Calculations with SCAN in GPAW give the band gap and mean nearest-neighbour distance shown here. The set holds 8 crystals of space group P6_3/mmc. The calculations do not give the mean atomic mass. It follows directly from the formula.

| crystal | mean atomic mass (u) | band gap (eV) | mean nearest-neighbour distance (Å) |
|---|---|---|---|
| Li3P | 13 | 1.11 | 2.48 |
| NaAlO2 | 20 | 2.23 | 1.97 |
| Li3As | 24 | 1.03 | 2.55 |
| Li3Sb | 36 | 0.83 | 2.70 |
| ScP | 38 | 0.00 | 2.66 |
| AlAgO2 | 42 | 1.85 | 1.97 |
| Li3Bi | 57 | 0.66 | 2.76 |
| Pd | 106 | 0.00 | 2.75 |

Replace one element by the next one down its group: Li3P 2.48 Å, Li3As 2.55 Å, Li3Sb 2.70 Å, Li3Bi 2.76 Å. Each step raises the mean nearest-neighbour distance. Mean nearest-neighbour distance and band gap tend to move in opposite directions. Where the mean nearest-neighbour distance is larger, the band gap is mostly smaller. One exception is Li3Bi compared with ScP. The mean nearest-neighbour distance of Li3Bi is larger (2.76 Å against 2.66 Å). Its band gap, 0.66 eV, is still larger than the 0.00 eV of ScP.